The Fermi velocity and density of states near the Fermi level of 10 crystals that contain indium were computed in PySCF 2.15.1 at the PBEsol level and are listed here. Of the quantities shown, the mean atomic mass is the one set by the formula alone.

| crystal | structure | mean Fermi velocity (×10⁵ m/s) | mean atomic mass (u) | DOS within 0.2 eV of the Fermi level (states/eV per atom) |
|---|---|---|---|---|
| InBi | rock salt | 11.41 | 161.90 | 0.625 |
| InAs | rock salt | 8.79 | 94.87 | 0.558 |
| InP | rock salt | 7.69 | 72.90 | 0.519 |
| InAgAu | half-Heusler | 11.68 | 139.89 | 0.378 |
| HfInPd2 | Heusler | 4.64 | 126.54 | 0.574 |
| TmInCu2 | Heusler | 1.29 | 102.71 | 2.230 |
| TmInFe2 | Heusler | 1.28 | 98.86 | 2.367 |
| TbInAu2 | Heusler | 5.43 | 166.92 | 0.578 |
| ScInCu2 | Heusler | 6.07 | 71.72 | 0.362 |
| YbInAu2 | Heusler | 3.51 | 170.45 | 1.143 |

Crystals with a higher Fermi velocity mostly have a lower density of states near the Fermi level. InBi and ScInCu2 run against this tendency: InBi has the higher Fermi velocity (11.41 ×10⁵ m/s against 6.07 ×10⁵ m/s), yet its density of states near the Fermi level is higher, 0.625 states/eV per atom against 0.362 states/eV per atom. Split by whether they have the Heusler structure, the crystals differ in mean density of states near the Fermi level: 1.209 states/eV per atom for those 6, 0.520 states/eV per atom for the others.